We calculated the band gaps of 7 crystals that contain iodine with PBE in Elk. The table reports the results. The calculations start from structures relaxed with another method, r2SCAN. The column of mean atomic masses is taken from the formulas rather than computed.

```
crystal	structure	band gap (eV)	mean atomic mass (u)
NaI	rock salt	3.7	74.9
CsI	CsCl type	3.8	129.9
RbI	rock salt	3.8	106.2
KI	rock salt	3.9	83.0
K2ICl	P4/mmm	4.3	60.1
LiI	rock salt	4.3	66.9
Li2IBr	P4/mmm	4.5	55.2
```

At 4.5 eV, the band gap of Li2IBr is the largest in the table. At the other end stands NaI, with 3.7 eV. The mean atomic mass and the band gap broadly run in opposite directions. Compare CsI with NaI. The mean atomic mass is 129.9 u for CsI and 74.9 u for NaI. The band gap, however, is 3.8 eV for CsI and 3.7 eV for NaI, so it is larger for CsI.